### Crystals that contain indium and their mean nearest-neighbour distance, bulk modulus and estimated Vickers hardness

Each row is one of 11 crystals that contain indium. The columns give the mean nearest-neighbour distance, bulk modulus and estimated Vickers hardness. These were calculated in UPET with PET-MAD-S 1.6.

```json
[
  {"crystal": "GaIn3Sb4 (Pmm2)", "mean nearest-neighbour distance (Å)": 2.7456, "bulk modulus (GPa)": 43.68, "estimated Vickers hardness (GPa)": 3.41},
  {"crystal": "Al2GaIn5Sb8 (Imm2)", "mean nearest-neighbour distance (Å)": 2.7245, "bulk modulus (GPa)": 44.77, "estimated Vickers hardness (GPa)": 3.33},
  {"crystal": "GaInSb2 (F-43m)", "mean nearest-neighbour distance (Å)": 2.7146, "bulk modulus (GPa)": 43.94, "estimated Vickers hardness (GPa)": 3.57},
  {"crystal": "Ga5In3Sb8 (P3m1)", "mean nearest-neighbour distance (Å)": 2.6970, "bulk modulus (GPa)": 45.33, "estimated Vickers hardness (GPa)": 3.90},
  {"crystal": "AlGaInSb3 (P3m1)", "mean nearest-neighbour distance (Å)": 2.6936, "bulk modulus (GPa)": 47.07, "estimated Vickers hardness (GPa)": 3.67},
  {"crystal": "Al2In4Sb4PN (P-4m2)", "mean nearest-neighbour distance (Å)": 2.5446, "bulk modulus (GPa)": 57.51, "estimated Vickers hardness (GPa)": 3.88},
  {"crystal": "GaIn2As2P (I-4m2)", "mean nearest-neighbour distance (Å)": 2.5212, "bulk modulus (GPa)": 60.32, "estimated Vickers hardness (GPa)": 4.70},
  {"crystal": "Al5InSbAs3P2 (P1)", "mean nearest-neighbour distance (Å)": 2.4481, "bulk modulus (GPa)": 65.77, "estimated Vickers hardness (GPa)": 5.50},
  {"crystal": "GaIn2B3Sb6 (P3m1)", "mean nearest-neighbour distance (Å)": 2.4267, "bulk modulus (GPa)": 59.19, "estimated Vickers hardness (GPa)": 4.62},
  {"crystal": "InB2Sb3 (Imm2)", "mean nearest-neighbour distance (Å)": 2.3784, "bulk modulus (GPa)": 73.97, "estimated Vickers hardness (GPa)": 6.96},
  {"crystal": "GaIn2N3 (P3m1)", "mean nearest-neighbour distance (Å)": 2.0480, "bulk modulus (GPa)": 149.51, "estimated Vickers hardness (GPa)": 9.79}
]
```

Crystals with a larger mean nearest-neighbour distance mostly have a lower bulk modulus. Al2GaIn5Sb8 is an exception. Its mean nearest-neighbour distance is larger than that of GaInSb2 (2.7245 Å against 2.7146 Å). But its bulk modulus is higher: 44.77 GPa against 43.94 GPa. The bulk modulus ranges from 43.68 GPa for GaIn3Sb4 to 149.51 GPa for GaIn2N3.